Using LDA in GPAW 26.7.0, we computed the band gap and effective electron mass of 12 crystals that contain barium. The table summarizes what came out. The structures used here were first relaxed with PBEsol. The tabulated values were then calculated on those fixed structures. Unlike the other columns, the mean atomic mass needs no calculation, since the formula alone determines it. Whether all of these crystals can be made is not something these calculations show, and a few exist only on paper.

```
crystal             band gap (eV)  mean atomic mass (u)  electron mass (mₑ)
BaHf2PbO6 (Pmm2)             3.47                  79.8                 1.0
BaSrTi2O6 (R3m)              2.08                  41.7                 0.7
Ba3Hf2TiO9 (P-3m1)           2.57                  64.1                 0.6
BaSrHf2O6 (Imm2)             3.80                  67.8                 0.6
BaSrTi2O6 (P4/mmm)           1.76                  41.7                 0.5
BaSr2Ti3O9 (P-3m1)           1.78                  40.0                 0.5
BaSrHf2O6 (R3m)              3.54                  67.8                 0.5
Ba2TiPbO6 (P4mm)             1.10                  62.6                 0.5
BaMg2Sb2 (P-3m1)             0.80                  85.9                 0.3
BaSn2PbO6 (P4/mmm)           1.05                  67.8                 0.2
Ba2GeTe3 (P-3m1)             0.55                 121.7                 0.2
BaSn2PbO6 (I4mm)             0.94                  67.8                 0.2
```

Of the crystals listed, BaSrHf2O6 (Imm2) has the largest band gap (3.80 eV) and Ba2GeTe3 has the smallest band gap (0.55 eV). The table shows a positive tendency between band gap and effective electron mass. A larger band gap mostly comes with a larger effective electron mass. A counterexample: BaSrHf2O6 (R3m) (band gap 3.54 eV, effective electron mass 0.5 mₑ) and BaSrTi2O6 (R3m) (band gap 2.08 eV, effective electron mass 0.7 mₑ). The band gap of BaSrHf2O6 (R3m) is larger, yet its effective electron mass is smaller. Averaged over the 4 crystals that contain hafnium, the band gap is 3.34 eV, compared with 1.26 eV for the remaining crystals.